Comparing elastic constant C33, Debye temperature and minimum optical phonon frequency among crystals of four elements

The table below lists the calculated elastic constant C33, Debye temperature and minimum optical phonon frequency of 14 crystals of four elements, obtained with MACE-MPA-0 in MACE 0.3.16. The mean atomic mass is included for reference. It follows from the formula and is not an outcome of the calculations.

\begin{tabular}{lrrrrr}
\hline
crystal & structure & C33 (GPa) & mean atomic mass (u) & elastic Debye temperature (K) & min. optical phonon at Γ (cm⁻¹) \\
\hline
Be2GeSnAs4 & I-4 & 106 & 64 & 321 & 85.93 \\
GdTlTeSe & R3m & 50 & 142 & 163 & 37.00 \\
BaCaNb2O6 & P4mm & 291 & 46 & 474 & 99.15 \\
BaNbPO2 & P4/mmm & 243 & 59 & 384 & -276.78 \\
Hf3TiCN3 & I4mm & 536 & 80 & 576 & 132.19 \\
VWSi2Ge2 & P4mm & 342 & 73 & 516 & 102.40 \\
Sr2VBiO6 & P4/mmm & 256 & 53 & 434 & -133.96 \\
Y2GaInS6 & P-6m2 & 87 & 55 & 239 & -136.39 \\
Ga2CuAgO4 & P-6m2 & 395 & 47 & 415 & 47.19 \\
SnPbBi2O6 & R-3 & 106 & 84 & 249 & 51.73 \\
Cd8TeSe3S4 & P3m1 & 73 & 87 & 180 & 16.63 \\
Ba2SrRuO6 & R-3 & 140 & 56 & 216 & 48.04 \\
NbAlCoCu & P4mm & 286 & 61 & 443 & 111.16 \\
MgCdGe2O6 & R3 & 238 & 38 & 533 & 129.41 \\
\hline
\end{tabular}

The highest minimum optical phonon frequency in the table belongs to Hf3TiCN3 (132.19 cm⁻¹), and the lowest to BaNbPO2 (−276.78 cm⁻¹). There is a general trend for the Debye temperature to be higher where the minimum optical phonon frequency is higher. Still, there are departures from the trend, such as GdTlTeSe and BaNbPO2. Here GdTlTeSe has the higher minimum optical phonon frequency, at 37.00 cm⁻¹ against −276.78 cm⁻¹, while its Debye temperature is lower, at 163 K against 384 K. We see a further exception when comparing SnPbBi2O6 with Sr2VBiO6. The minimum optical phonon frequency is higher for SnPbBi2O6 than for Sr2VBiO6 (51.73 cm⁻¹ and −133.96 cm⁻¹), whereas the Debye temperature of SnPbBi2O6, 249 K, is lower than the 434 K of Sr2VBiO6. Of the crystals in the table, 3 contain germanium. Their mean minimum optical phonon frequency is 105.91 cm⁻¹, against −0.37 cm⁻¹ for the others. Readers scanning the phonon table should treat any negative frequency as an imaginary one. Its presence shows that the structure cannot stay stable in this form.